For each of 8 crystals that contain oxygen, the table gives the density and volume per atom as calculated with RPBE+U in the unnamed code.

| crystal | structure | density (g/cm³) | volume per atom (Å³) |
|---|---|---|---|
| SiGeO4 | Cmmm | 5.027 | 9.07 |
| TiSiO4 | Cmmm | 4.032 | 9.61 |
| SnSiO4 | Cmmm | 5.600 | 10.42 |
| HfSiO4 | Cmmm | 7.045 | 10.63 |
| SrCaTi2O6 | Cmmm | 4.318 | 12.28 |
| TiZn2SnO6 | C2/m | 5.018 | 13.02 |
| HfTiZn2O6 | C2/m | 5.719 | 13.16 |
| ZrTiZn2O6 | C2/m | 4.587 | 13.25 |

In this table, the density and the volume per atom show no clear relation. Throughout this workflow, density means mean atomic mass divided by volume per atom. In units of u and Å³ this ratio is multiplied by 1.6605 to give g/cm³.

The density hardly differs between SiGeO4 (5.027 g/cm³) and TiZn2SnO6 (5.018 g/cm³), while the volume per atom does: 9.07 Å³ against 13.02 Å³. Crystals that contain silicon (4 of them) average 9.93 Å³ in volume per atom, while the others average 12.93 Å³.

The calculations here do not establish that each crystal can be made. A few of them exist only on paper.